## Films that contain arsenic and their calculated minimum direct gap and electron affinity

The table gives the minimum direct gap and electron affinity calculated for 11 films that contain arsenic. The calculations were performed with the unnamed plane-wave code at the PBE level.

| crystal | crystal structure | film | minimum direct gap (eV) | electron affinity (eV) |
|---|---|---|---|---|
| Cs6InAs3(010) | P2_1/m | 12.9 Å | 0.3 | 1.6 |
| CaLiAs(10-10) | P-62m | 12.4 Å | 0.8 | 2.1 |
| GaInAsP(010) | Cm | 4.1 Å | 1.9 | 3.6 |
| Al2Ga2Sb3As(11-20) | R3m | 4.3 Å | 1.5 | 3.7 |
| Al3AsN2(100) | Imm2 | 8.2 Å | 1.6 | 3.7 |
| Ga3InSb2As2(11-20) | P3m1 | 10.7 Å | 0.6 | 4.1 |
| AlInBiAs(11-20) | R3m | 11.2 Å | 0.4 | 4.2 |
| GaIn4As5(010) | Imm2 | 10.8 Å | 0.6 | 4.3 |
| Al4BiSbAs2(11-20) | R3m | 10.7 Å | 0.7 | 4.3 |
| Al6As5P(010) | Cm | 18.1 Å | 1.5 | 4.4 |
| Ga5InAs3P3(10-10) | P31m | 6.0 Å | 1.4 | 4.5 |

Of all entries, Ga5InAs3P3(10-10) shows the largest electron affinity (4.5 eV) and Cs6InAs3(010) the smallest (1.6 eV). No consistent trend linking the electron affinity to the minimum direct gap can be identified from the values listed.